The table below lists the density of states near the Fermi level, work function and surface energy of 10 films that contain nitrogen, all calculated with PBEsol in VASP.

```
crystal          crystal structure    film  DOS within 0.2 eV of the Fermi level (states/eV per atom)  work function (eV)  surface energy (J/m²)
Zr3Hf2N5(100)                 C2/m  13.9 Å                                                        0.3                3.97                  2.930
TiVCN(11-20)                   R3m   7.4 Å                                                        0.5                3.78                  3.125
Ta2NbN3(010)                  Amm2   8.8 Å                                                        0.5                4.37                  3.377
ZrTiN2(11-20)                P-6m2   4.6 Å                                                        0.7                3.53                  2.767
ZrTaN2(10-10)                P-3m1  10.4 Å                                                        0.5                4.06                  1.882
Zr2HfN3(110)                I4/mmm   4.5 Å                                                        0.5                2.60                  1.678
Zr2Ti2CrN5(010)               Immm   6.5 Å                                                        0.4                3.07                  1.438
Ti2V2CN(100)                  C2/m   6.8 Å                                                        0.8                3.61                  2.708
HfNbN2(001)                   Pmmn  10.5 Å                                                        0.4                3.71                  2.468
Zr5CN4(100)                   C2/m  18.7 Å                                                        0.3                3.71                  2.843
```

The surface energy and the work function follow each other fairly well. A higher surface energy usually means a larger work function. An exception to this trend shows up with Zr5CN4(100) and ZrTaN2(10-10). Although Zr5CN4(100) has the higher surface energy of the two (2.843 J/m² against 1.882 J/m²), its work function is smaller, at 3.71 eV against 4.06 eV. ZrTiN2(11-20) and HfNbN2(001) break the pattern as well: ZrTiN2(11-20) has the higher surface energy (2.767 J/m² against 2.468 J/m²), yet its work function is smaller than that of HfNbN2(001) (3.53 eV against 3.71 eV).